The following table presents the density and mean nearest-neighbour distance of 6 crystals that contain calcium, as calculated with SevenNet-l3i5+D3(BJ) using SevenNet. The column for mean atomic mass is derived from the composition of each crystal rather than from the calculations.

```
crystal,density (g/cm³),mean nearest-neighbour distance (Å),mean atomic mass (u)
Ca2As (I4/mmm),3.3,2.9888,51.7
K2CaH2Cl2 (P4/mmm),1.7,2.6237,27.3
SrCa3O4 (R-3m),3.9,2.4313,34.0
SrCaSn2O6 (P4/mmm),5.7,2.1984,46.1
BaCa3Zr4O12 (P-42m),4.9,2.1873,40.7
CaSnO3 (I4/mcm),5.4,2.1359,41.4
```

Among the crystals in the table, Ca2As has the largest mean nearest-neighbour distance, at 2.9888 Å, and CaSnO3 has the smallest mean nearest-neighbour distance, at 2.1359 Å. As a rule, though with some deviations, the crystals whose density is higher are those whose mean nearest-neighbour distance is smaller. Ca2As and K2CaH2Cl2 do not follow the tendency. The density is 3.3 g/cm³ for Ca2As and 1.7 g/cm³ for K2CaH2Cl2, so higher for Ca2As, while the mean nearest-neighbour distance of Ca2As (2.9888 Å) is larger than that of K2CaH2Cl2 (2.6237 Å).